# Crystals of two elements compared by volume per atom and density

This memo covers 15 crystals of two elements. Their volume per atom and density come from BLYP+D3 calculations run in VASP 6.6.1 and are given in the table that follows. Do not count the mean atomic mass among the computed results. It is fixed by the formula.

```
crystal	structure	volume per atom (Å³)	density (g/cm³)	mean atomic mass (u)
MgSi	P4/mmm	17.22	2.53	26.2
LiF	rock salt	7.64	2.82	13.0
Li2Se	antifluorite	16.54	3.11	31.0
BaS	rock salt	33.74	4.17	84.7
SnS2	CdI2 type	24.07	4.20	60.9
BeTe	zinc blende	22.87	4.96	68.3
InTe	rock salt	32.71	6.15	121.2
TiTe	rock salt	23.46	6.21	87.7
TlF	Fmmm	27.88	6.65	111.7
HfSi2	Cmcm	16.37	7.93	78.2
TaSe2	CdI2 type	23.18	8.09	113.0
PtS2	CdI2 type	17.68	8.12	86.4
TaSe2	P6_3/mmc	23.04	8.14	113.0
In2Au	antifluorite	25.44	9.28	142.2
Au2Pb	cubic Laves	23.24	14.32	200.4
```

Of the crystals listed, Au2Pb has the highest density (14.32 g/cm³) and MgSi has the lowest density (2.53 g/cm³). The table shows a positive tendency between mean atomic mass and density. A higher mean atomic mass mostly comes with a higher density. A counterexample: InTe (mean atomic mass 121.2 u, density 6.15 g/cm³) and PtS2 (mean atomic mass 86.4 u, density 8.12 g/cm³). The mean atomic mass of InTe is higher, yet its density is lower. The heavier atoms of InTe would by themselves raise its density relative to PtS2. This is outweighed by the room they take up: 32.71 Å³ per atom for InTe, 17.68 Å³ for PtS2. That is why InTe ends up less dense.